A table of maximum gap near the Fermi level and change in volume per atom for point defects in crystals that contain selenium

In this example we look at 11 point defects in crystals that contain selenium. For each of them the table gives the maximum gap near the Fermi level and change in volume per atom, all calculated with rVV10 using the unnamed plane-wave code.

```
crystal       crystal structure                      defect  max. gap near the Fermi level (eV)  change in volume (%)
WMo2Te4Se2                 P3m1   P-doped, cell of 63 atoms                                0.32                −0.512
W2Mo2Te5Se2S                 Cm  As-doped, cell of 24 atoms                                0.45                −1.178
HfSe2                 CdI2 type  La-doped, cell of 27 atoms                                0.56                 2.945
GeSe                       Pnma  Cd-doped, cell of 32 atoms                                0.76                 0.273
Ge2SeS                       Pm                    12.5% As                                0.80                −1.120
WSe2                   P6_3/mmc  Cr-doped, cell of 24 atoms                                0.69                −0.827
InSe                        R3m   B-doped, cell of 28 atoms                                0.29                −1.718
Sn2SeS                   Pmn2_1                    6.25% Al                                0.59                −1.789
HgSe                     P3_221  Pb-doped, cell of 24 atoms                                0.48                 0.527
W3MoTeSe7                    Cm  Ta-doped, cell of 24 atoms                                0.77                 0.671
SiSe2                      Ibam  Cu-doped, cell of 36 atoms                                0.95                −1.451
```

Reading down the column, we find that the maximum gap near the Fermi level is largest for Cu-doped SiSe2, at 0.95 eV, and smallest for B-doped InSe, at 0.29 eV. It is worth checking whether the change in volume per atom and the maximum gap near the Fermi level are related, but in this table there is no clear connection between them.